## Crystals of two elements: calculated density and volume per atom

The table below lists the density and volume per atom of 8 crystals of two elements, all of which were calculated with LDA in SIESTA 5.4.2.

| crystal | density (g/cm³) | volume per atom (Å³) |
|---|---|---|
| InW (CsCl type) | 14.3 | 17.344 |
| Si2Ge (I4_1/amd) | 3.5 | 20.657 |
| Si3H (P-3m1) | 2.0 | 17.386 |
| HfIr3 (Cu3Au type) | 21.3 | 14.745 |
| CoNi (P4/mmm) | 9.7 | 10.026 |
| ScCd4 (I4/m) | 8.4 | 19.630 |
| CuPt3 (P4/mmm) | 19.5 | 13.814 |
| Mg3Sb2 (Pn-3m) | 3.7 | 28.233 |

- The volume per atom and the density broadly move in opposite directions, so that crystals whose volume per atom is larger usually have a lower density.
- An exception to the trend appears when HfIr3 is compared with CoNi. The volume per atom of HfIr3, 14.745 Å³, is larger than that of CoNi, 10.026 Å³, and still its density is higher, 21.3 g/cm³ against 9.7 g/cm³.
- Although HfIr3 has the larger volume per atom, it is the denser of the two, because its atoms are heavier on average: 189 u against 59 u for CoNi. As density is the mean atomic mass divided by the volume per atom, this difference in mass accounts for the result.